This table contains 13 crystals that contain potassium. Their band gap, volume per atom and density were computed in Quantum ESPRESSO 7.5 with PBEsol. It is not shown by calculations of this kind whether all of these crystals can be made, and some of them exist only on paper.

| crystal | structure | band gap (eV) | volume per atom (Å³) | density (g/cm³) |
|---|---|---|---|---|
| RbKBi2F8 | P2/m | 4.6 | 17.61 | 5.458 |
| RbK3H4 | Pm-3m | 2.9 | 22.85 | 1.879 |
| K2SrTa2O7 | I4/mmm | 2.1 | 14.25 | 6.211 |
| K2AgSbF6 | Fm-3m | 1.9 | 18.61 | 3.764 |
| KNaNb2O6 | P4/mmm | 1.6 | 12.47 | 4.580 |
| K2LiAs | P6_3/mmc | 0.4 | 28.80 | 2.307 |
| K2CuSbBr6 | Fm-3m | 0.2 | 30.61 | 4.030 |
| KCdSb | P6_3mc | 0.0 | 38.11 | 3.969 |
| K2CuSbI6 | Fm-3m | 0.0 | 37.80 | 4.503 |
| KAg | P4/mmm | 0.0 | 31.50 | 3.874 |
| KAuTe | P6_3/mmc | 0.0 | 30.68 | 6.560 |
| K3Bi2SbO9 | P4/mmm | 0.0 | 14.25 | 6.221 |
| K3Ag | Cu3Au type | 0.0 | 44.40 | 2.105 |

Crystals with a larger volume per atom tend to have a smaller band gap. This tendency is not followed by K2LiAs and K3Bi2SbO9. Although K2LiAs has the larger volume per atom (28.80 Å³, compared with 14.25 Å³ for K3Bi2SbO9), its band gap of 0.4 eV is larger than the 0.0 eV of K3Bi2SbO9. RbKBi2F8 and KNaNb2O6 also depart from the tendency. Although a larger volume per atom is obtained for RbKBi2F8 (17.61 Å³, compared with 12.47 Å³ for KNaNb2O6), its band gap of 4.6 eV is larger than the 1.6 eV found for KNaNb2O6.